The table lists the distance to the site's neighbours, change in volume per atom and maximum gap near the Fermi level of 14 point defects in crystals that contain indium, calculated with PBEsol in VASP.

| crystal | crystal structure | defect | mean distance to neighbours (Å) | change in volume (%) | max. gap near the Fermi level (eV) |
|---|---|---|---|---|---|
| YScInN3 | P3m1 | Sr-doped, cell of 24 atoms | 2.483 | 1.77 | 1.2 |
| AlInAsP | R3m | Ge-doped, cell of 28 atoms | 2.513 | 0.85 | 0.8 |
| GaInO3 | R-3 | 25% Pb | 2.288 | 6.24 | 0.6 |
| Sc3InN4 | R-3m | 6.25% C | 2.267 | 0.68 | 0.4 |
| ScIn3O6 | R3 | Ti-doped, cell of 40 atoms | 2.017 | -0.05 | 2.0 |
| InAlSb2 | P3m1 | P-doped, cell of 36 atoms | 2.569 | -1.73 | 0.3 |
| Al3InSb4 | P-43m | 25% Ge | 2.530 | -5.16 | 0.7 |
| Ga5InN6 | R3 | 10% Zn | 2.003 | 0.25 | 1.2 |
| InAgO2 | R-3m | 25% Mg | 2.117 | -4.45 | 1.0 |
| SrInAs | P3m1 | 25% Na | 3.035 | -2.73 | 0.2 |
| MgIn2S4 | I4_1/amd | Sn-doped, cell of 28 atoms | 2.672 | 0.57 | 0.9 |
| In2Si2O7 | C2/m | Bi-doped, cell of 33 atoms | 2.071 | 3.69 | 1.4 |
| GaInP2 | P3m1 | Cd-doped, cell of 36 atoms | 2.532 | 0.89 | 0.7 |
| Al2InP3 | P3m1 | Cd-doped, cell of 24 atoms | 2.502 | -0.53 | 1.0 |

Ti-doped ScIn3O6 tops the table in maximum gap near the Fermi level with 2.0 eV. SrInAs with 25% Na sits at the bottom with 0.2 eV. In general, where the distance to the site's neighbours is larger, the maximum gap near the Fermi level is smaller. The trend fails for Sn-doped MgIn2S4 against Sc3InN4 with 6.25% C: Sn-doped MgIn2S4 leads in distance to the site's neighbours (2.672 Å against 2.267 Å), but its maximum gap near the Fermi level is larger (0.9 eV against 0.4 eV).